## Calculated band gaps for crystals that contain hydrogen

Listed here are 7 crystals that contain hydrogen together with their band gaps. The values come from TASK calculations run in GPAW 26.7.0. Before these calculations, all structures were relaxed with PBEsol. Mean atomic masses are derived from the formulas and are not outputs of the calculations.

<table>
<tr><th>crystal</th><th>structure</th><th>band gap (eV)</th><th>mean atomic mass (u)</th></tr>
<tr><td>ScH3O3</td><td>P6_3/m</td><td>5.6</td><td>14</td></tr>
<tr><td>NaHS</td><td>Pmc2_1</td><td>5.5</td><td>19</td></tr>
<tr><td>LiHS</td><td>Pmc2_1</td><td>4.9</td><td>13</td></tr>
<tr><td>AlH3</td><td>R-3c</td><td>4.7</td><td>8</td></tr>
<tr><td>Mg3AsH3</td><td>Pm-3m</td><td>4.2</td><td>22</td></tr>
<tr><td>Mg3SbH3</td><td>Pm-3m</td><td>3.6</td><td>28</td></tr>
<tr><td>Mg3BiH3</td><td>Pm-3m</td><td>3.3</td><td>41</td></tr>
</table>

In most cases, a crystal whose mean atomic mass is higher has a smaller band gap. One exception is ScH3O3. Its mean atomic mass of 14 u is higher than the 8 u of AlH3, but its band gap, 5.6 eV, is larger than that of AlH3, 4.7 eV.